## Crystals that contain aluminium and their density of states near the Fermi level and mean nearest-neighbour distance

So far, 13 crystals that contain aluminium have been calculated with PBEsol in VASP, and their density of states near the Fermi level and mean nearest-neighbour distance are listed in the table.

```
crystal	structure	DOS within 0.2 eV of the Fermi level (states/eV per atom)	mean nearest-neighbour distance (Å)
AlGaBi2	P4/mmm	0.55	3.19
AlIn3Sb4	Pmmm	0.48	3.05
ZrAlAg	Imma	1.19	2.79
CaZrAl8	C2/m	0.49	2.73
TaAlNi	Cmmm	0.78	2.67
Al2Au	I4/mcm	0.35	2.65
AlGaCu6	Pmm2	0.32	2.56
Al3NiRh2	P-3m1	0.61	2.53
Al2CuIr	P6_3mc	0.41	2.49
AlCo4W	F-43m	1.33	2.42
AlPt2Ir2As	P4mm	0.66	2.42
Ti4AlSiC2	Pm	0.44	2.16
Al2Co6C	P4/mmm	1.00	2.12
```

Here, mean nearest-neighbour distance seems unrelated to density of states near the Fermi level.